The following table contains the calculated band gap, effective electron mass and mean nearest-neighbour distance for 8 crystals of space group I-4 that contain nitrogen. All values were obtained with PBEsol in VASP.

```
crystal,band gap (eV),electron mass (mₑ),mean nearest-neighbour distance (Å)
GaNO4,4.24,0.56,1.46
YGa2InN4,1.31,0.20,2.02
ScGaIn2N4,1.54,0.27,2.03
KH2N,1.84,0.57,1.47
Ga2CdGeN4,0.91,0.12,1.94
ZrSi5N8,3.27,1.02,1.76
Al2GaInN4,2.05,0.21,1.93
Li3AgH8N4,1.76,0.52,1.31
```

The effective electron mass ranged from 0.12 mₑ for Ga2CdGeN4 to 1.02 mₑ for ZrSi5N8. The effective electron mass tended to be larger where the band gap was larger, with some exceptions. Compared with Li3AgH8N4, Al2GaInN4 had a larger band gap (2.05 eV against 1.76 eV) but a smaller effective electron mass (0.21 mₑ against 0.52 mₑ), contrary to the trend. For the 5 crystals that contain gallium, the effective electron mass averaged 0.27 mₑ. The other crystals averaged 0.70 mₑ.